We calculate the band gap, density, mean nearest-neighbour distance and formation energy of 10 crystals of space group Imm2 that contain nitrogen with LDA in CP2K and collect the values in the table below.

| crystal | band gap (eV) | density (g/cm³) | mean nearest-neighbour distance (Å) | formation energy (eV/atom) |
|---|---|---|---|---|
| AlB7PN7 | 0.0 | 2.40 | 1.50 | -0.5505 |
| InB7PN7 | 0.0 | 3.11 | 1.57 | -0.1290 |
| GaB3As2N2 | 0.2 | 3.88 | 1.75 | 0.0703 |
| ScAlGaN3 | 1.6 | 5.36 | 2.05 | -1.3975 |
| B3PN2 | 0.6 | 3.38 | 1.63 | -0.8078 |
| Sc2Al2GaN5 | 2.5 | 4.00 | 1.93 | -1.6092 |
| GaB7PN7 | 0.0 | 2.79 | 1.51 | -0.4295 |
| GaInBN3 | 1.2 | 6.38 | 1.83 | -0.4437 |
| Sc2GaIn2N5 | 1.1 | 6.79 | 2.19 | -0.9633 |
| GaIn4N5 | 0.0 | 6.91 | 2.06 | -0.2933 |

- Crystals with a higher density mostly have a larger mean nearest-neighbour distance as well.
- Compare GaInBN3 with ScAlGaN3: GaInBN3 has the higher density (6.38 g/cm³ versus 5.36 g/cm³) but the smaller mean nearest-neighbour distance (1.83 Å versus 2.05 Å).
- The mean nearest-neighbour distance ranges from 1.50 Å for AlB7PN7 to 2.19 Å for Sc2GaIn2N5.
- AlB7PN7 1.50 Å, GaB7PN7 1.51 Å, InB7PN7 1.57 Å: each step moves one element down its group, and each step raises the mean nearest-neighbour distance.

We expect slightly too small volumes from LDA, and therefore slightly too high densities.